**Calculated minimum direct gap and effective hole mass for crystals of four elements**

This table lists the minimum direct gap and effective hole mass of 12 crystals of four elements, calculated with AM05 in SIESTA 5.4.2. The geometries used here were obtained from an earlier relaxation with PBEsol.

| crystal | structure | minimum direct gap (eV) | hole mass (mₑ) |
|---|---|---|---|
| Si2GeSnO8 | Imm2 | 2.34 | 1.3 |
| CsKAs2F12 | P-1 | 5.20 | 6.8 |
| MgAlGaO4 | Imma | 3.93 | 1.6 |
| Al2GaSb2As | I-4m2 | 0.50 | 0.1 |
| BaNa3LuSe4 | P-43m | 2.71 | 1.2 |
| YScAl2N4 | Pmmm | 0.59 | 0.3 |
| MgTiIn2S6 | R3 | 1.06 | 1.9 |
| AlGaIn2P4 | I-4 | 1.63 | 0.2 |
| Cs3BiSbBr9 | P3m1 | 2.11 | 1.0 |
| YAl2GaN4 | Cm | 2.72 | 1.7 |
| Li2TaNbO6 | R-3 | 2.93 | 1.8 |
| ZrTiPb2O6 | P4/mmm | 1.66 | 0.4 |

Across the table, the minimum direct gap mostly rises with the effective hole mass, though not in every case. One case that departs from this is MgTiIn2S6, whose effective hole mass of 1.9 mₑ exceeds the 1.2 mₑ of BaNa3LuSe4, while its minimum direct gap of 1.06 eV is smaller than the 2.71 eV of BaNa3LuSe4. The effective hole mass ranges from 0.1 mₑ for Al2GaSb2As to 6.8 mₑ for CsKAs2F12.